Computed band gap and ionisation energy for a set of films that contain nitrogen

This table lists 14 films that contain nitrogen together with their band gap and ionisation energy, each computed with LDA as implemented in CP2K 2026.2. The calculations employ structures relaxed in advance with r2SCAN.

```
crystal           crystal structure    film  band gap (eV)  ionisation energy (eV)
Al5GaN6(10-10)                 P31m   9.4 Å          2.896                    6.02
AlGa3P2N2(010)                   Cm   3.5 Å          2.447                    5.95
GaAlN2(100)                  Pca2_1   5.4 Å          2.232                    5.92
MgCd2C3N6(010)                 C2/m  10.3 Å          2.202                    5.34
GaB2N3(100)                    Imm2   8.2 Å          2.064                    6.14
AlBN2(11-20)                   P3m1   4.3 Å          1.833                    5.19
Al2GaB3N6(10-10)               P31m   4.3 Å          1.799                    5.21
Ti2N2O(010)                      Cc   7.7 Å          1.618                    6.62
AlN(110)                zinc blende   4.6 Å          1.608                    5.29
Al2GaInN4(010)                   Cm   6.5 Å          1.598                    5.86
ZnGeN2(11-20)                   R3m   6.4 Å          0.739                    5.87
YScInN3(110)                   I4mm   4.7 Å          0.582                    3.95
Al2AsN(010)                      Cm   7.1 Å          0.523                    4.53
YSc4N5(100)                    I4/m  10.8 Å          0.253                    3.86
```

A larger band gap is, for the most part, accompanied by a higher ionisation energy. One exception is AlBN2(11-20) relative to ZnGeN2(11-20). The band gap is 1.833 eV for AlBN2(11-20) and 0.739 eV for ZnGeN2(11-20), but the ionisation energy of AlBN2(11-20), 5.19 eV, is lower than the 5.87 eV of ZnGeN2(11-20).

Another deviation concerns GaAlN2(100) and Ti2N2O(010). Although the band gap of GaAlN2(100) is larger (2.232 eV versus 1.618 eV), its ionisation energy is lower (5.92 eV versus 6.62 eV). The 6 crystals that contain gallium have a mean ionisation energy of 5.85 eV, compared with 5.08 eV for the remainder. Values of the ionisation energy range from 3.86 eV for YSc4N5(100) to 6.62 eV for Ti2N2O(010).